# Calculated minimum direct gaps of crystals of three elements

For 19 crystals of three elements, the minimum direct gaps were calculated with LDA using CP2K. The results are collected in the following table. The atomic positions and cell parameters were fixed at the result of a preceding relaxation with PBEsol. The mean atomic mass is obtained from the composition and does not depend on the calculations.

```
crystal   structure  mean atomic mass (u)  minimum direct gap (eV)
Al2GaN3      P6_3mc                    28                      3.2
MnSiN2       Pna2_1                    28                      1.6
Na2SeO3        P321                    29                      4.2
ZrTi3O8        C222                    30                      2.1
ZnSiN2       Pna2_1                    30                      3.9
Mg2Zn3O5      I-4m2                    32                      1.3
ZrTiO4           Pc                    34                      2.9
YAlN2      I4_1/amd                    36                      1.0
ZnGeO3          R-3                    37                      2.5
AlInO3     P6_3/mmc                    38                      2.5
MgSiAs2       I-42d                    51                      1.4
GaBAs2          R3m                    58                      0.3
Zn2SeS       P6_3mc                    60                      1.3
LaCu3S3         R-3                    61                      1.2
K3Cu3Sb2       R-3m                    69                      1.2
Zn5Te3S2        R3m                    77                      0.2
ScAgSe2       P-3m1                    78                      0.9
GaAlSb2      Pmc2_1                    85                      0.4
RbInTe2      I4/mcm                   114                      1.2
```

Of the crystals in the table, Na2SeO3 has the largest minimum direct gap at 4.2 eV, and Zn5Te3S2 the smallest at 0.2 eV. There is a general tendency for the minimum direct gap to be smaller in crystals with a higher mean atomic mass. Not every pair follows the trend, however. RbInTe2 has a higher mean atomic mass than GaBAs2, with 114 u compared with 58 u, but its minimum direct gap of 1.2 eV is larger than the 0.3 eV of GaBAs2.